Computed values of volume per atom and lattice parameter c for crystals of the WC type

The table lists the volume per atom and lattice parameter c of 7 crystals of the WC type, calculated with GFN1-xTB in tblite.

```
crystal	volume per atom (Å³)	c (Å)
TiSe	17.97	3.47
TiS	15.72	3.40
InP	20.81	3.40
BP	11.00	2.82
GeC	11.34	2.81
TiC	10.53	2.77
VC	8.91	2.65
```

- The table shows a tendency for the volume per atom to rise with the lattice parameter c.
- Although TiSe has a larger lattice parameter c than InP (3.47 Å and 3.40 Å), its volume per atom of 17.97 Å³ is smaller than the 20.81 Å³ of InP.
- Of the crystals listed, InP has the largest volume per atom (20.81 Å³) and VC the smallest (8.91 Å³).